For 11 crystals that contain rhodium, the longitudinal speed of sound and shear modulus were calculated with HSE06, using the unnamed plane-wave code, and the results are collected in the following table. It should be kept in mind that the mean atomic mass is determined by the formula, not by the calculations.

```
crystal                mean atomic mass (u)  longitudinal speed of sound (km/s)  shear modulus (GPa)
V6CoRh (Pm-3)                            58                                7.34                125.7
GaRh5P (P4/mmm)                          88                                5.96                 97.2
NbNi2Rh (P4/mmm)                         78                                6.33                121.2
Al3Rh2Ru (P4/mmm)                        65                                6.90                128.3
In2Rh (antifluorite)                    111                                4.11                 31.9
Al4CoNi2Rh (Pmmm)                        48                                6.82                 93.2
VRh3 (Cu3Au type)                        90                                6.92                184.5
PtRhSi (half-Heusler)                   109                                5.34                 85.8
Rh2WMo (P4/mmm)                         121                                6.26                175.0
Ta2Al3Rh (P6_3/mmc)                      91                                5.89                115.8
TiRh7 (Fm-3m)                            96                                6.57                170.2
```

Of the crystals listed, VRh3 has the highest shear modulus, at 184.5 GPa, and In2Rh the lowest shear modulus, at 31.9 GPa. In general, the longitudinal speed of sound increases with the shear modulus, although the correspondence is not strict. One departure concerns Rh2WMo and V6CoRh. With a shear modulus of 175.0 GPa, Rh2WMo exceeds V6CoRh (125.7 GPa), while its longitudinal speed of sound, at 6.26 km/s, is lower than that of V6CoRh, at 7.34 km/s.